Maximum atomic spin moment, formation energy and band gap on the k-point mesh of crystals that contain chromium

We calculate the maximum atomic spin moment, formation energy and band gap on the k-point mesh of 11 crystals that contain chromium with PBE+U, running VASP, and collect the results in this table. Zero stands for any gap under 0.1 eV.

| crystal | structure | max. spin moment of an atom (μB) | formation energy (eV/atom) | gap on the k-point mesh (eV) |
|---|---|---|---|---|
| BaV2Cr2O8 | P1 | 3.0 | -2.554 | 1.30 |
| Cr2Co3O8 | Cmce | 2.6 | -1.534 | 0.00 |
| K2MnCrF10 | Pmc2_1 | 3.0 | -2.824 | 1.80 |
| ScZn3CrO6 | R3m | 3.0 | -2.318 | 0.00 |
| NbCrO4 | I4_1md | 2.9 | -2.749 | 2.10 |
| CsRb2CrO3 | P2_13 | 2.8 | -1.703 | 1.27 |
| SrCr2Ga2O7 | C2/c | 2.9 | -2.370 | 1.68 |
| CaMn4Cr3O12 | Im-3 | 3.8 | -2.106 | 0.00 |
| LiCrSi2O6 | C2/c | 2.9 | -2.928 | 3.20 |
| SrCrCo4O7 | Cmc2_1 | 2.9 | -1.764 | 0.68 |
| GdCr4Ga2 | P4_2/mnm | 7.0 | 0.100 | 0.00 |

The table's highest formation energy belongs to GdCr4Ga2 (0.100 eV/atom), its lowest to LiCrSi2O6 (-2.928 eV/atom). The band gap on the k-point mesh and the formation energy tend to move in opposite directions: a larger band gap on the k-point mesh usually comes with a lower formation energy. Compare CsRb2CrO3 with ScZn3CrO6: CsRb2CrO3 has a larger band gap on the k-point mesh (1.27 eV against 0.00 eV), and still its formation energy is higher (-1.703 eV/atom against -2.318 eV/atom).